Notes on mean nearest-neighbour distance and band gap in films that contain gallium

Calculated mean nearest-neighbour distance and band gap for 9 films that contain gallium (PBEsol, VASP).

```json
[
  {"crystal": "GaAgTeSe(010)", "crystal structure": "Cm", "film": "5.9 Å", "mean nearest-neighbour distance (Å)": 2.6448, "band gap (eV)": 0.0},
  {"crystal": "GaInPt(110)", "crystal structure": "half-Heusler", "film": "6.5 Å", "mean nearest-neighbour distance (Å)": 2.6158, "band gap (eV)": 0.0},
  {"crystal": "Al3Ga2Sb4As(11-20)", "crystal structure": "R3m", "film": "6.4 Å", "mean nearest-neighbour distance (Å)": 2.5955, "band gap (eV)": 0.0},
  {"crystal": "Ga3In2As5(010)", "crystal structure": "Cm", "film": "8.2 Å", "mean nearest-neighbour distance (Å)": 2.4774, "band gap (eV)": 1.0},
  {"crystal": "Ga2In2As3P(010)", "crystal structure": "Cm", "film": "10.3 Å", "mean nearest-neighbour distance (Å)": 2.4545, "band gap (eV)": 0.8},
  {"crystal": "Ti2GaCo3(110)", "crystal structure": "–", "film": "12 Å, Ga at the surface", "mean nearest-neighbour distance (Å)": 2.4259, "band gap (eV)": 0.0},
  {"crystal": "Al3GaP4(010)", "crystal structure": "Cm", "film": "9.6 Å", "mean nearest-neighbour distance (Å)": 2.3339, "band gap (eV)": 1.7},
  {"crystal": "AlGaCu2O4(10-10)", "crystal structure": "P-3m1", "film": "7.6 Å", "mean nearest-neighbour distance (Å)": 1.8595, "band gap (eV)": 0.9},
  {"crystal": "GaAl3N4(11-20)", "crystal structure": "P3m1", "film": "4.7 Å", "mean nearest-neighbour distance (Å)": 1.8347, "band gap (eV)": 1.8}
]
```

Range of mean nearest-neighbour distance: from 1.8347 Å for GaAl3N4(11-20) up to 2.6448 Å for GaAgTeSe(010). In crystals whose mean nearest-neighbour distance is larger, the band gap is mostly smaller. Against the trend, Ga3In2As5(010) has a band gap of 1.0 eV, larger than the 0.0 eV of Ti2GaCo3(110), even though its mean nearest-neighbour distance of 2.4774 Å is larger than the 2.4259 Å of Ti2GaCo3(110). Matching mean nearest-neighbour distance does not mean matching band gap here. AlGaCu2O4(10-10) (1.8595 Å) has a band gap of 0.9 eV, GaAl3N4(11-20) (1.8347 Å) one of 1.8 eV.